# The maximum atomic spin moments of crystals that contain magnesium

In this example, VASP 6.6.1 and r2SCAN were used to calculate the maximum atomic spin moments for 15 crystals that contain magnesium, and the results are collected in the table below. As a preparation step, all crystal structures were relaxed with PBE+U. Strictly speaking, the mean atomic mass is not a result of these calculations but a value that follows from the formula.

| crystal | structure | max. spin moment of an atom (μB) | mean atomic mass (u) |
|---|---|---|---|
| Na2MgMnF7 | Imma | 3.73 | 23.5 |
| Mg2Nb2MnO8 | C2/c | 4.51 | 32.1 |
| Mg2Nb2V2O9 | P-3c1 | 2.45 | 32.0 |
| Mg4Mn6O13 | I-43m | 3.72 | 27.6 |
| MgFeNi4O8 | F-43m | 3.89 | 31.6 |
| Mg2CrP2O9 | Iba2 | 2.12 | 21.9 |
| MgNi2O4 | I4_1/amd | 0.90 | 29.4 |
| MgAl2Ni2O7 | C2/c | 1.89 | 25.6 |
| Mg3FeRh8O16 | Cm | 3.57 | 43.1 |
| MgMn5O8 | C2 | 4.42 | 30.5 |
| Mg3VGaO6 | Cm | 1.89 | 26.3 |
| MgMn3Cr4O12 | Im-3 | 3.84 | 29.5 |
| Mg2VAg3O6 | Fddd | 0.00 | 43.3 |
| Rb3MgNi2F9 | P6_3/mmc | 1.76 | 37.9 |
| Rb2MgNiF6 | R-3m | 1.76 | 36.8 |

Among these crystals, Mg2Nb2MnO8 has the largest maximum atomic spin moment (4.51 μB). The smallest value, 0.00 μB, is found for Mg2VAg3O6. Within this table, knowing the maximum atomic spin moment of a crystal does not help to predict its mean atomic mass in any clear way. If we average separately, the 5 crystals that contain manganese reach a mean maximum atomic spin moment of 4.04 μB, and the rest reach 2.02 μB. These results do not tell us which of the crystals can be made. Some of them have only ever existed on paper.